We calculated the densities of states near the Fermi level of 14 crystals that contain silicon with PBEsol in GPAW 26.7.0. The results are collected in the table below. The structures used here are not relaxed with the same method. They were relaxed earlier with r2SCAN. The column with the mean atomic mass was not calculated. It is obtained from the formula of each crystal.

```
crystal	structure	DOS within 0.2 eV of the Fermi level (states/eV per atom)	mean atomic mass (u)
V6SiAs	Pm-3	1.070	51.1
Ti2VMoSi4	Pmmm	0.605	44.4
VWSiC	Pmm2	0.590	68.7
Hf2V2Si3Ge	Pm	0.556	77.0
HfPtSi2	Pmma	0.483	107.4
ZrTiTa2Si4	Pm	0.482	76.7
TiTa2WSi4	Pmm2	0.439	88.2
ZrTa2WSi4	Pmm2	0.418	93.7
TaSiC2	P6_3mc	0.340	58.3
Zr2WSi2	P4/mbm	0.333	84.5
PdPtSiGe	Pmc2_1	0.248	100.6
Si3Ge2SnC2	P3m1	0.107	46.5
Si2GeSn	P3m1	0.098	61.9
Si7C	P3m1	0.088	26.1
```

There is no clear trend linking the mean atomic mass to the density of states near the Fermi level in this set of crystals. Of all crystals in the table, V6SiAs has the highest density of states near the Fermi level and Si7C the lowest.